For 10 crystals of space group Fm-3m that contain copper, the table gives the electron–phonon coupling constant, mean nearest-neighbour distance and phonon-limited resistivity at 300 K. The values come from calculations with PBEsol, carried out in the unnamed plane-wave code.

| crystal | electron–phonon coupling λ | mean nearest-neighbour distance (Å) | resistivity from phonons at 300 K (μΩ cm) |
|---|---|---|---|
| InCu6Sn | 0.29 | 2.68 | 5.8 |
| CuAu7 | 0.20 | 2.85 | 3.7 |
| InCu7 | 0.19 | 2.61 | 3.8 |
| Cu7Si | 0.19 | 2.53 | 6.2 |
| Cu7Ge | 0.18 | 2.55 | 5.8 |
| AlCu7 | 0.17 | 2.55 | 3.5 |
| Cu7Au | 0.14 | 2.58 | 2.8 |
| Cu7Pd | 0.09 | 2.55 | 2.4 |
| NiCu7 | 0.09 | 2.51 | 2.6 |
| Ni6Cu2C | 0.05 | 1.99 | 6.9 |

Where the electron–phonon coupling constant is larger, the mean nearest-neighbour distance is usually larger too. Compare Cu7Si with Cu7Au. The electron–phonon coupling constant is 0.19 for Cu7Si and 0.14 for Cu7Au. The mean nearest-neighbour distance, however, is 2.53 Å for Cu7Si and 2.58 Å for Cu7Au, so it is smaller for Cu7Si. At 2.85 Å, the mean nearest-neighbour distance of CuAu7 is the largest in the table. At the other end stands Ni6Cu2C, with 1.99 Å.